In this exercise we look at 10 crystals that contain oxygen. Their elastic constant C44 and maximum zone-centre phonon frequency without LO shift were calculated with MACE-MPA-0, using MACE, and are listed in the table. Some of the crystals here exist only on paper, and calculations such as these do not reveal which of them can be made.

| crystal | structure | C44 (GPa) | max. phonon at Γ, no LO shift (cm⁻¹) |
|---|---|---|---|
| Zr2Hf2NbO10 | R-3m | 164.84 | 605 |
| AlInO3 | R-3 | 80.48 | 652 |
| ScGaO3 | R-3c | 62.90 | 627 |
| ScIn3O6 | P-3m1 | 61.11 | 592 |
| SrHf2SnO6 | P4/mmm | 48.74 | 768 |
| La2AlRuO6 | Fm-3m | 43.57 | 712 |
| Mn2CdSiO6 | P-3m1 | 42.83 | 666 |
| BaBiAsO6 | P312 | 27.31 | 598 |
| RbKNb2O6 | R3m | 22.97 | 845 |
| BaCaO2 | P-6m2 | 2.47 | 429 |

Looking at the maximum zone-centre phonon frequency without LO shift column, the highest value belongs to RbKNb2O6 (845 cm⁻¹) and the lowest to BaCaO2 (429 cm⁻¹). In this table, no clear link between the elastic constant C44 and the maximum zone-centre phonon frequency without LO shift can be seen.